All values below come from PET-OMat-S calculations in UPET and give the density and volume per atom of 11 elemental crystals.

```
crystal,structure,density (g/cm³),volume per atom (Å³)
Sb,Cmmm,6.8,29.621
Ba,fcc,3.5,65.367
W,I4/mmm,18.5,16.541
Mg,I4/mmm,1.8,22.707
Pt,bcc,20.5,15.779
Cr,fcc,7.3,11.824
Te,P3_221,6.0,35.173
Ti,bcc,4.6,17.238
Gd,bcc,7.9,32.986
Pt,P6_3/mmc,20.7,15.658
Pt,hcp,20.6,15.729
```

Across the table, volumes per atom and densities mostly move in opposite directions. Exceptions exist, among them Pt (bcc) and Cr. The volume per atom of Pt (bcc) is larger (15.779 Å³ versus 11.824 Å³), while its density is higher (20.5 g/cm³ versus 7.3 g/cm³). The mean atomic mass explains why Pt (bcc) is denser than Cr despite its larger volume per atom. It reaches 195 u for Pt (bcc) and only 52 u for Cr. Density is this mass divided by the volume per atom, so the mass difference decides the result.